**Calculated minimum direct gaps of crystals of two elements**

This table contains 14 crystals of two elements. Their minimum direct gaps were computed in ABINIT with G0W0@PBE. Relaxation of the crystal structures was carried out earlier with PBE. The mean atomic mass in the table is not a result of the calculations but follows from the formula.

| crystal | structure | mean atomic mass (u) | minimum direct gap (eV) |
|---|---|---|---|
| CsBr | rock salt | 106 | 6.6 |
| CsBr | CsCl type | 106 | 6.4 |
| RbI | CsCl type | 106 | 5.5 |
| RbI | rock salt | 106 | 5.8 |
| BaO | P6_3/mmc | 77 | 3.3 |
| K2Se | antifluorite | 52 | 3.8 |
| RbF | P6_3/mmc | 52 | 8.2 |
| YN | rock salt | 51 | 1.1 |
| LiBr | rock salt | 43 | 7.0 |
| Na2Se | antifluorite | 42 | 3.5 |
| KCl | rock salt | 37 | 8.0 |
| AlP | zinc blende | 29 | 3.9 |
| CaO | rock salt | 28 | 6.2 |
| Li2O | Pn-3m | 10 | 4.9 |

The minimum direct gap ranges from 1.1 eV for YN to 8.2 eV for RbF. The mean atomic mass does not follow the minimum direct gap in any clear way here. Among the crystals, 3 contain bromine. Their mean minimum direct gap is 6.7 eV, against 4.9 eV for the remainder.